Computed effective electron masses for crystals of space group P3m1

The 13 crystals of space group P3m1 in the table were treated with PBEsol in GPAW, and their effective electron masses are given as calculated. The mean atomic mass is not a calculated result but follows directly from the chemical formula.

| crystal | electron mass (mₑ) | mean atomic mass (u) |
|---|---|---|
| Mg4SiGeO8 | 0.410 | 23 |
| B3SbAsP | 0.303 | 43 |
| Mg5Cd3S8 | 0.228 | 45 |
| Zn3BeSeS3 | 0.188 | 48 |
| AlGa2As3 | 0.046 | 65 |
| Zn2Sn2SeS3 | 0.466 | 68 |
| ZnCd2SeS2 | 0.102 | 72 |
| Zn3TeSeS | 0.103 | 72 |
| BePbSeS | 0.421 | 82 |
| Ca2SbI | 0.671 | 82 |
| AuSbO2 | 0.895 | 88 |
| HgPtS2 | 0.272 | 115 |
| ZnCd7Te8 | 0.063 | 117 |

No consistent trend links the effective electron mass to the mean atomic mass here. A mean effective electron mass of 0.623 mₑ is found for the 3 crystals that contain antimony, compared with 0.230 mₑ for all others. The smallest effective electron mass, 0.046 mₑ, belongs to AlGa2As3, and the largest, 0.895 mₑ, to AuSbO2.